### Calculated maximum gap near the Fermi level and substitution energy for point defects in crystals that contain oxygen

The table lists the maximum gap near the Fermi level and substitution energy of 11 point defects in crystals that contain oxygen, calculated with PBEsol in CP2K 2026.2.

```
crystal,crystal structure,defect,max. gap near the Fermi level (eV),substitution energy (eV)
Si3GeO8,Immm,"Ga-doped, cell of 36 atoms",3.45,4.25
TaAgO3,R-3c,"Mo-doped, cell of 40 atoms",1.07,4.14
Li2TaNbO6,R3,"W-doped, cell of 40 atoms",2.74,3.24
ZrHfO4,Pc,"Y-doped, cell of 24 atoms",3.97,2.36
ZrTi2Pb3O9,Pm,"Nb-doped, cell of 30 atoms",2.11,1.62
TiO2,P4_2/mnm,"Lu-doped, cell of 24 atoms",2.00,1.34
Ga2TeSO,Imm2,"I-doped, cell of 30 atoms",1.22,1.00
SnSiO4,Cmmm,"Ga-doped, +2% biaxial strain in the (001) plane, cell of 24 atoms",1.98,-0.01
La2O3,P-3m1,"Y-doped, cell of 30 atoms",3.75,-0.31
SrTiO3,I4/mcm,"Hf-doped, cell of 40 atoms",2.10,-1.10
KNbO3,R3m,"Ta-doped, cell of 45 atoms",2.08,-1.20
```

At 3.97 eV, the maximum gap near the Fermi level of Y-doped ZrHfO4 is the largest in the table. That of Mo-doped TaAgO3, at 1.07 eV, is the smallest. The maximum gap near the Fermi level and the substitution energy vary here without a clear connection. A near match in maximum gap near the Fermi level (2.11 eV for Nb-doped ZrTi2Pb3O9, 2.10 eV for Hf-doped SrTiO3) comes with a clear gap in substitution energy (1.62 eV against -1.10 eV). The defects are neutral, and their energies are for atoms exchanged with the pure elements.